The table that follows reports the ionisation energy, electron affinity and band gap of 17 films that contain oxygen, each calculated with WC in SIESTA 5.4.2. Before these calculations, the structures had been relaxed with PBEsol.

| crystal | crystal structure | film | ionisation energy (eV) | electron affinity (eV) | band gap (eV) |
|---|---|---|---|---|---|
| LiSiNO(100) | Pca2_1 | 13.0 Å | 6.04 | 2.396 | 3.6 |
| LiTaO3(11-20) | R3c | 7.7 Å | 6.87 | 3.877 | 3.0 |
| GaPO4(100) | I-4 | 9.9 Å | 8.47 | 5.197 | 3.3 |
| TiO2(001) | I4_1/amd | 9.6 Å | 6.03 | 4.626 | 1.4 |
| Lu2O3(0001) | P-3m1 | 5.7 Å | 6.39 | 3.047 | 3.3 |
| Ba2LaNbO6(010) | C2/m | 6.1 Å | 4.40 | 1.577 | 2.8 |
| MgTaNbO6(101) | P-42_1m | 8.4 Å | 7.53 | 4.743 | 2.8 |
| TiCrO4(100) | Pmn2_1 | 5.8 Å | 5.43 | 5.158 | 0.3 |
| Mg3Zn2O5(110) | I4/mmm | 4.2 Å | 4.65 | 2.631 | 2.0 |
| AlHO2(010) | Pnma | 5.7 Å | 7.28 | 2.814 | 4.5 |
| HfGeO4(001) | P2/c | 7.4 Å | 5.53 | 2.980 | 2.5 |
| SrWO4(001) | I4_1/a | 8.9 Å | 6.94 | 2.566 | 4.4 |
| Cu3AuO2(0001) | R-3m | 8.7 Å | 5.51 | 5.214 | 0.3 |
| AlInO3(100) | C2/m | 12.6 Å | 6.75 | 4.284 | 2.5 |
| Ag2O(111) | Pn-3m | 10.9 Å | 5.02 | 4.617 | 0.4 |
| MgSiO3(100) | C2/m | 20.7 Å | 6.54 | 3.355 | 3.2 |
| SiGeO4(110) | C222_1 | 5.0 Å | 8.49 | 4.315 | 4.2 |

The 3 crystals that contain silicon have a mean band gap of 3.7 eV, while the others average 2.4 eV. There is a broad tendency for the ionisation energy to be higher in crystals whose band gap is larger. Compare LiSiNO(100) with MgTaNbO6(101). The band gap is larger for LiSiNO(100) (3.6 eV against 2.8 eV), but the ionisation energy of LiSiNO(100) is lower (6.04 eV against 7.53 eV).